## Results for crystals of space group I-4: band gap, formation energy and density

I've put the band gap, formation energy and density of 11 crystals of space group I-4 into the table below. The figures come from LDA calculations run in CP2K. Unlike the other values, the mean atomic mass does not depend on the calculations, only on the formula.

| crystal | band gap (eV) | formation energy (eV/atom) | density (g/cm³) | mean atomic mass (u) |
|---|---|---|---|---|
| CaMgAlAgS4 | 2.051 | -1.2876 | 3.0 | 40.93 |
| YInAg2S4 | 1.249 | -0.8811 | 4.7 | 68.46 |
| Si4Ge5Sn | 0.524 | 0.0351 | 4.5 | 59.42 |
| Si2Ge4SnPb | 0.178 | 0.0912 | 5.8 | 84.07 |
| MgSi2GeP4 | 0.000 | -0.1434 | 2.9 | 34.63 |
| AlGaInBiSb4 | 0.000 | 0.0381 | 5.8 | 113.44 |
| MgCdSn2P4 | 0.956 | -0.1751 | 4.3 | 62.25 |
| Cd2SiGeAs4 | 0.221 | -0.0788 | 5.5 | 78.15 |
| Si4PbC5 | 1.825 | 0.1201 | 5.6 | 37.96 |
| AlGaCu2S4 | 1.255 | -0.8583 | 4.1 | 44.00 |
| LaTiSnO6 | 0.000 | -2.6090 | 5.7 | 44.61 |

- The table suggests that the mean atomic mass tends to be higher in crystals whose density is higher, at least as a rule.
- Si4PbC5 goes against this: its density is higher than that of MgCdSn2P4 (5.6 g/cm³ against 4.3 g/cm³), yet its mean atomic mass is lower (37.96 u against 62.25 u).
- The lower density of MgCdSn2P4 despite its heavier atoms comes down to volume. Each atom occupies 24.3 Å³, while in Si4PbC5 the figure is 11.2 Å³.
- If you take the 3 crystals that contain magnesium, their mean density comes to 3.4 g/cm³, against 5.2 g/cm³ for the remainder.

As is usual with LDA, volumes come out a little smaller than measured, which makes the densities slightly too high. Whether all of these crystals can be made is not something calculations like these can settle. Some of them exist only on paper.